Crystals of three elements: maximum atomic spin moment and degree of spin polarisation near the Fermi level

Below are maximum atomic spin moment and degree of spin polarisation near the Fermi level of 15 crystals of three elements. All values were calculated in GPAW with LDA. The structures used here were relaxed with PBEsol in advance.

\begin{tabular}{lrrr}
\hline
crystal & structure & max. spin moment of an atom (μB) & degree of spin polarisation (\%) \\
\hline
Co4PdPt5 & P4/m & 1.759 & 49.67 \\
BaVS3 & P6\_3/mmc & 0.586 & 80.31 \\
CoCu6Pt & P4/mmm & 1.297 & 58.10 \\
Mn5FeGe2 & Amm2 & 1.460 & 38.16 \\
Li6CoBi2 & P-62m & 1.227 & 49.72 \\
BaMnS3 & P6\_3/mmc & 2.560 & 9.37 \\
FePd6Sb & P4/mmm & 3.215 & 45.99 \\
TaCrN2 & I4mm & 1.275 & 28.98 \\
MnInGe & P4/nmm & 1.862 & 32.82 \\
FeBiCl & Pmn2\_1 & 2.492 & 50.51 \\
Li6CoPb2 & P-62m & 1.265 & 57.74 \\
Co3Pt2Re3 & Amm2 & 1.236 & 11.00 \\
NiMoSi & half-Heusler & 0.708 & 10.99 \\
MnMoS3 & P2\_1/m & 1.588 & 0.75 \\
VPtSi & P6\_3/mmc & 0.070 & 0.92 \\
\hline
\end{tabular}

The largest maximum atomic spin moment belongs to FePd6Sb, at 3.215 μB. The smallest maximum atomic spin moment belongs to VPtSi, at 0.070 μB. The degree of spin polarisation near the Fermi level does not follow the maximum atomic spin moment in any clear way here. Mean maximum atomic spin moment: 2.389 μB for the 3 crystals that contain iron, 1.286 μB for the rest. The maximum atomic spin moment hardly separates Li6CoBi2 (1.227 μB) from Co3Pt2Re3 (1.236 μB), while the degree of spin polarisation near the Fermi level does, at 49.72 % and 11.00 %.